### Crystals that contain zinc: band gaps

The band gaps of 11 crystals that contain zinc are shown below. They were computed with Elk 10.4.9 at the PBEsol level. Before the calculations, all structures were relaxed with r2SCAN. The mean atomic mass was not computed in the calculations. It is derived from the formula.

```
crystal           structure  band gap (eV)  mean atomic mass (u)
CaZn2Sb2              P-3m1          0.000                  82.9
ZnCdHgSe3              P3m1          0.000                 102.5
ZnTe              NiAs type          0.000                  96.5
LiZnAuSn              F-43m          0.000                  97.0
ZnCu              CsCl type          0.000                  64.5
MgZnHgS3               P3m1          0.776                  64.4
ZnTe            zinc blende          1.130                  96.5
MgZnO2                P-6m2          1.204                  30.4
Zn2SeS                P-4m2          1.489                  60.4
HfZnO3                  R3c          3.507                  58.4
RbZnF3     cubic perovskite          3.735                  41.6
```

Most crystals with a higher mean atomic mass show a smaller band gap. Compare ZnTe (zinc blende) and ZnCu. The mean atomic mass is 96.5 u for ZnTe (zinc blende) and 64.5 u for ZnCu. The band gap is 1.130 eV for ZnTe (zinc blende) and 0.000 eV for ZnCu. So ZnTe (zinc blende) has the higher mean atomic mass but the larger band gap. An additional exception involves HfZnO3 and MgZnO2. HfZnO3 has a higher mean atomic mass, with 58.4 u against 30.4 u for MgZnO2. Its band gap of 3.507 eV is nevertheless larger than the 1.204 eV of MgZnO2. The band gaps from PBEsol are usually smaller than the measured ones.